**Crystals of three elements: volume per atom, elastic constant C11 and Young's modulus**

This brief covers 10 crystals of three elements. The volume per atom, elastic constant C11 and Young's modulus in the table come from my MACE-MPA-0 calculations in MACE 0.3.16. The mean atomic mass is not a calculated result. It follows directly from the formula.

| crystal | structure | volume per atom (Å³) | mean atomic mass (u) | C11 (GPa) | Young's modulus (GPa) |
|---|---|---|---|---|---|
| ScSb5O12 | R-3m | 13.768 | 47.0 | 178 | 89.74 |
| Mn3Cd2O5 | I4/mmm | 12.504 | 47.0 | 238 | 143.21 |
| LiAl2Co | Heusler | 12.424 | 30.0 | 165 | 173.01 |
| IrSnO4 | I4_1md | 11.936 | 62.5 | 340 | 196.53 |
| LiYCu4 | F-43m | 15.597 | 58.3 | 107 | 81.31 |
| NiSnSe | P2_13 | 18.904 | 85.5 | 141 | 99.40 |
| Gd2Se2S | P-6m2 | 30.819 | 100.9 | 103 | 63.83 |
| CoIr2Si6 | P-3m1 | 14.799 | 68.0 | 213 | 90.31 |
| Cd2Sb2O7 | Fd-3m | 12.870 | 52.8 | 248 | 203.32 |
| Au6PdPt | P4/mmm | 17.377 | 185.4 | 176 | 91.08 |

On the whole, a higher elastic constant C11 mostly comes with a smaller volume per atom here. CoIr2Si6 and LiAl2Co do not fit the tendency. With 213 GPa against 165 GPa, CoIr2Si6 has the higher elastic constant C11, while its volume per atom of 14.799 Å³ is larger than the 12.424 Å³ of LiAl2Co. Mean elastic constant C11: 251 GPa for the 4 crystals that contain oxygen, 151 GPa for all others.